Using VASP 6.6.1 with SCAN, we computed band gaps for 11 crystals of space group R3m that contain phosphorus. The values follow. Prior to these runs, each structure was relaxed with PBE. Mean atomic masses come directly from the formulas, not from the calculations.

| crystal | band gap (eV) | mean atomic mass (u) |
|---|---|---|
| MgOsP2 | 0.000 | 69 |
| InBP2 | 0.000 | 47 |
| Mg2PBr | 0.817 | 40 |
| Ga3BP4 | 0.964 | 43 |
| MgRhP2 | 0.000 | 47 |
| GaInAsP | 0.346 | 73 |
| MgIrP2 | 0.000 | 70 |
| AlBP2 | 0.923 | 25 |
| B2PN | 0.552 | 17 |
| MgRuP2 | 0.000 | 47 |
| GaAlP2 | 1.899 | 40 |

Broadly, a crystal with a larger band gap has a lower mean atomic mass. One case against the tendency is Ga3BP4 versus B2PN: band gap 0.964 eV against 0.552 eV, but mean atomic mass 43 u against 17 u, so the mean atomic mass of Ga3BP4 is higher. Averaged over the 3 crystals that contain gallium, the band gap is 1.070 eV. For the rest it is 0.286 eV.